### Survey of electron affinity, ionisation energy and band gap across films with (001) faces that contain germanium

Listed below are 6 films with (001) faces that contain germanium together with their electron affinity, ionisation energy and band gap, each obtained from an LDA calculation in VASP. Note on method: the structures were relaxed with PBE ahead of, and independently of, the calculations reported here.

```
crystal	crystal structure	film	electron affinity (eV)	ionisation energy (eV)	band gap (eV)
SiGe2Sn(001)	C2/m	14.2 Å, H-capped	4.252	4.601	0.3
Ge5Sn(001)	C2/m	10.7 Å, H-capped	4.286	4.694	0.4
Ge(001)	diamond	7.2 Å, H-capped	3.977	5.149	1.2
MgGeO3(001)	C2/m	5.9 Å	4.873	7.098	2.2
SiGeO4(001)	P2_1	21.4 Å	5.936	8.346	2.4
ZrGeO4(001)	I4_1/a	10.7 Å	4.308	7.839	3.5
```

At 3.5 eV, the band gap of ZrGeO4(001) exceeds that of every other entry, and at 0.3 eV, the band gap of SiGe2Sn(001) is below all the rest. Crystals with a larger band gap tend, on the whole, to have a higher ionisation energy as well. ZrGeO4(001) and SiGeO4(001) illustrate an exception: the band gap of ZrGeO4(001) (3.5 eV) is larger than that of SiGeO4(001) (2.4 eV), but the ionisation energy of ZrGeO4(001) (7.839 eV) is lower than that of SiGeO4(001) (8.346 eV). The 3 crystals that contain oxygen have a mean band gap of 2.7 eV, against 0.6 eV for the rest.